The following data cover 6 sheets that contain sulfur. Their net spin moment per atom and density of states near the Fermi level were calculated with LDA, using GPAW. Before these calculations, the crystal structures were relaxed with rev-vdW-DF2.

```
crystal	form	net moment per atom (μB)	DOS within 0.2 eV of the Fermi level (states/eV per atom)
CrSbS3	3 layers	0.59	0.47
HfVTe2S2	2 layers	0.19	0.68
Ga2FeS4	single layer	0.53	0.67
MnSeS	single layer	0.88	0.47
MnFeP2S6	single layer	0.80	0.88
HfCrTe2S2	single layer	0.41	0.41
```

The largest net spin moment per atom in the table belongs to MnSeS, at 0.88 μB, and the smallest to HfVTe2S2, at 0.19 μB. No clear pattern links the density of states near the Fermi level to the net spin moment per atom in these data. With densities of states near the Fermi level of 0.68 states/eV per atom and 0.67 states/eV per atom, HfVTe2S2 and Ga2FeS4 are hardly distinguishable by density of states near the Fermi level, yet the net spin moment per atom is 0.19 μB for the one and 0.53 μB for the other.